**A survey of crystals that contain gallium by calculated band gap, density and mean nearest-neighbour distance**

Calculations with PBEsol+D3(BJ) in VASP supply the band gap, density and mean nearest-neighbour distance of the 17 crystals that contain gallium gathered in the following table. Mean atomic masses are taken from the formula rather than from the calculations.

| crystal | structure | mean atomic mass (u) | band gap (eV) | density (g/cm³) | mean nearest-neighbour distance (Å) |
|---|---|---|---|---|---|
| GaAlSb2 | P-4m2 | 85.06 | 0.469 | 5.0 | 2.6287 |
| Ga2In2SbAs3 | Pm | 89.45 | 0.000 | 5.7 | 2.5022 |
| GaInSbP | Pmm2 | 84.32 | 0.000 | 5.4 | 2.4908 |
| GaAlAs2 | P3m1 | 61.64 | 0.836 | 4.6 | 2.4299 |
| AlGa2As3 | Imm2 | 65.20 | 1.093 | 4.9 | 2.4298 |
| AlGa2As3 | P3m1 | 65.20 | 0.913 | 4.9 | 2.4291 |
| AlGa2As3 | P6_3mc | 65.20 | 0.882 | 4.9 | 2.4287 |
| GaSe | P6_3/mmc | 74.35 | 0.805 | 5.4 | 2.4279 |
| GaAs | zinc blende | 72.32 | 0.650 | 5.5 | 2.4272 |
| Ga3BiP2 | P3m1 | 80.02 | 0.000 | 5.8 | 2.3893 |
| Ga3SbP2 | P3m1 | 65.48 | 0.000 | 4.9 | 2.3747 |
| AlGa2P3 | P6_3mc | 43.23 | 1.304 | 3.6 | 2.3369 |
| GaP | zinc blende | 50.35 | 1.407 | 4.3 | 2.3337 |
| Ga3P2N | P3m1 | 47.52 | 0.000 | 4.7 | 2.1378 |
| GaBP2 | P-4m2 | 35.62 | 0.157 | 3.9 | 2.0859 |
| AlGa2N3 | P6_3mc | 34.74 | 2.600 | 5.3 | 1.9081 |
| GaAlN2 | Pmn2_1 | 31.18 | 3.018 | 4.8 | 1.8915 |

- Crystals with a larger mean nearest-neighbour distance mostly have a higher mean atomic mass as well.
- An exception appears with GaAlAs2 and Ga3BiP2. Although GaAlAs2 has the larger mean nearest-neighbour distance (2.4299 Å against 2.3893 Å), its mean atomic mass of 61.64 u is lower than the 80.02 u of Ga3BiP2.
- Of the crystals listed, GaAlSb2 has the largest mean nearest-neighbour distance, 2.6287 Å, and GaAlN2 the smallest, 1.8915 Å.